## Ionisation energy and effective hole mass of sheets that contain chlorine

Using Quantum ESPRESSO with PBE, we computed the ionisation energy and effective hole mass of 7 sheets that contain chlorine. The table gives the values.

| crystal | ionisation energy (eV) | hole mass (mₑ) |
|---|---|---|
| HgCl2 | 7.71 | 1.5 |
| Al2NCl | 5.36 | 1.2 |
| ZnCl2 | 7.88 | 1.2 |
| MnCl2 | 6.36 | 1.1 |
| MgCl2 | 8.29 | 1.0 |
| Ga2NCl | 5.75 | 0.5 |
| In2NCl | 5.60 | 0.2 |

In this table, the ionisation energy and the effective hole mass showed no clear relation to each other. At the top of the range for effective hole mass was HgCl2 with 1.5 mₑ. At the bottom was In2NCl with 0.2 mₑ.